## Minimum direct gap and density of crystals that contain cadmium

I calculated the minimum direct gap and density of 10 crystals that contain cadmium with PBEsol+D3, running SIESTA, and set out the values in the table below. Some of these crystals exist only on paper, and calculations of this kind cannot settle whether all of them can be made.

```
crystal	minimum direct gap (eV)	density (g/cm³)
MgCdSe2 (I-42d)	1.68	4.54
CdSe (wurtzite)	0.79	5.76
CdCO3 (R-3c)	3.84	5.11
Mg3Zn2CdO6 (Cm)	1.54	4.56
Cd2HgSe2S (I-4m2)	0.25	6.41
MgCdSe2 (P3m1)	1.56	4.63
MgCd3Se2S2 (P3m1)	1.07	4.83
KCdF3 (cubic perovskite)	4.73	4.14
Mg3CdO4 (Amm2)	1.69	3.81
CdSnO3 (R-3)	0.99	7.10
```

The minimum direct gap ranges from 0.25 eV for Cd2HgSe2S to 4.73 eV for KCdF3. I find that minimum direct gap and density tend to move in opposite directions: where the minimum direct gap is larger, the density is usually lower. I note an exception in CdCO3 and Mg3Zn2CdO6. Although CdCO3 has a larger minimum direct gap (3.84 eV) than Mg3Zn2CdO6 (1.54 eV), its density of 5.11 g/cm³ is higher than the 4.56 g/cm³ found for Mg3Zn2CdO6. The mean minimum direct gap is 1.07 eV for the 5 crystals that contain selenium and 2.56 eV for all the others.